The change in volume per atom and distance to the site's neighbours of 8 point defects in crystals that contain zirconium were computed with PET-OMat-S in UPET. The table collects the results.

| crystal | crystal structure | defect | change in volume (%) | mean distance to neighbours (Å) |
|---|---|---|---|---|
| Zr2SnC | P6_3/mmc | 12.5% Ge | -1.0 | 3.22 |
| ZrMo2 | cubic Laves | Hf-doped, cell of 24 atoms | -0.2 | 3.18 |
| ZrHfCN | R3m | Sn-doped, cell of 28 atoms | 0.3 | 2.33 |
| ZrVCoSi2 | I-4m2 | 10% Ge | 0.7 | 2.42 |
| ZrHfS4 | P2_1/m | In-doped, cell of 24 atoms | 1.4 | 2.71 |
| Zr2WMoO10 | Cm | 5% N | 1.5 | 1.84 |
| ZrO2 | P4_2/nmc | Y-doped, cell of 24 atoms | 1.9 | 2.28 |
| Ba3ZrHf2O9 | P4/mmm | Bi-doped, cell of 30 atoms | 2.7 | 2.25 |

The change in volume per atom ranges from -1.0 % for Zr2SnC with 12.5% Ge to 2.7 % for Bi-doped Ba3ZrHf2O9. Where the change in volume per atom is larger, the distance to the site's neighbours is usually smaller.

For In-doped ZrHfS4 and Sn-doped ZrHfCN the order is not as expected. In-doped ZrHfS4 has a larger change in volume per atom (1.4 % against 0.3 %) and a larger distance to the site's neighbours (2.71 Å against 2.33 Å). The 3 crystals that contain oxygen have a mean change in volume per atom of 2.0 %. The others have a mean of 0.2 %.